Calculations with WC in SIESTA 5.4.2 give the density, volume per atom and band gap for the 12 crystals that contain phosphorus in the table below. Some of these crystals exist only on paper, and calculations like these do not show which of them can be made.

| crystal | density (g/cm³) | volume per atom (Å³) | band gap (eV) |
|---|---|---|---|
| Ta2Cu2P3Cl3 (Amm2) | 6.7 | 17.17 | 0.00 |
| In2SbP (P3m1) | 5.3 | 30.21 | 0.00 |
| Ga5InSb3AsP2 (Cm) | 5.2 | 25.94 | 0.00 |
| LiPSe2 (P4/mmm) | 4.5 | 18.20 | 0.00 |
| Ga4Sb3P (P-43m) | 5.2 | 26.83 | 0.00 |
| GaIn2P3 (I-4m2) | 4.5 | 24.02 | 0.77 |
| AlGa6As3P4 (R3m) | 4.4 | 21.62 | 0.96 |
| AlIn3P4 (R3m) | 4.2 | 24.45 | 1.01 |
| AlGaIn2P4 (Pm) | 4.0 | 23.12 | 1.22 |
| VPO5 (C2/c) | 3.4 | 11.27 | 1.26 |
| Al3InP4 (Amm2) | 3.0 | 21.95 | 1.28 |
| LiGePO4 (I-4) | 3.1 | 13.53 | 3.02 |

The mean band gap is 0.00 eV for the 3 crystals that contain antimony and 1.06 eV for all the others. Crystals with a higher density mostly have a smaller band gap. LiGePO4 and Al3InP4 go against the tendency. Although the density of LiGePO4 is higher (3.1 g/cm³ versus 3.0 g/cm³), its band gap is larger than that of Al3InP4 (3.02 eV versus 1.28 eV).